Recorded below are the volume per atom and birefringence of 7 crystals that contain actinium. Every value was calculated with PBEsol using the unnamed plane-wave code.

```
crystal     structure  volume per atom (Å³)  birefringence, extraordinary less ordinary index
AcBr3          P6_3/m                  32.6                                              0.08
AcCl3          P6_3/m                  28.1                                              0.07
AcBrO          P4/nmm                  22.5                                             -0.03
Ac4Br3ClO4       I4mm                  22.1                                             -0.03
Ac2BrClO2        P4mm                  21.7                                             -0.03
Ac4BrCl3O4       I4mm                  21.2                                             -0.03
AcClO          P4/nmm                  20.8                                             -0.03
```

The volume per atom ranges from 20.8 Å³ for AcClO to 32.6 Å³ for AcBr3. Sorting the table by birefringence shows the volume per atom increasing for the most part.